## Table of mean nearest-neighbour distance and surface energy for films that contain niobium

Here are 14 films that contain niobium with their mean nearest-neighbour distance and surface energy. The values come from MACE-MPA-0 calculations run in MACE.

| crystal | crystal structure | film | mean nearest-neighbour distance (Å) | surface energy (J/m²) |
|---|---|---|---|---|
| NbVO4(100) | Imm2 | 6.0 Å | 1.866 | 0.457 |
| TiNbO4(100) | Cmmm | 13.2 Å | 1.929 | 0.522 |
| NaNbO3(10-11) | R-3 | 4.5 Å | 1.958 | 0.608 |
| NbAlO4(100) | C2/m | 5.8 Å | 1.860 | 0.633 |
| Nb2Cu3O8(001) | P-1 | 17.3 Å | 1.910 | 0.702 |
| NbMnGe4(100) | C2/m | 12.6 Å | 2.644 | 0.781 |
| NbReGe4(100) | C2/m | 4.1 Å | 2.689 | 1.111 |
| ZrHfTa2NbC5(010) | Imm2 | 6.8 Å | 2.206 | 1.951 |
| HfNbCrN3(11-20) | P3m1 | 9.5 Å | 2.088 | 2.021 |
| TiNbRu2(110) | P4/mmm | 6.6 Å | 2.663 | 2.229 |
| ScNbB2(100) | Pmn2_1 | 7.9 Å | 2.077 | 2.326 |
| Ta2NbCN2(010) | Amm2 | 18.3 Å | 2.090 | 2.515 |
| Nb2AlC(10-10) | P6_3/mmc | 10.8 Å | 2.306 | 2.559 |
| Nb2WMo2(101) | I4/mmm | 9.4 Å | 2.677 | 2.940 |

Of all the crystals here, NbAlO4(100) has the smallest mean nearest-neighbour distance, 1.860 Å, and NbReGe4(100) the largest, 2.689 Å. Surface energy and mean nearest-neighbour distance tend to move together here. The crystals with a higher surface energy mostly show a larger mean nearest-neighbour distance. ScNbB2(100) and NbMnGe4(100) go against this. ScNbB2(100) has the higher surface energy of the two (2.326 J/m² against 0.781 J/m²), yet its mean nearest-neighbour distance is smaller: 2.077 Å against 2.644 Å.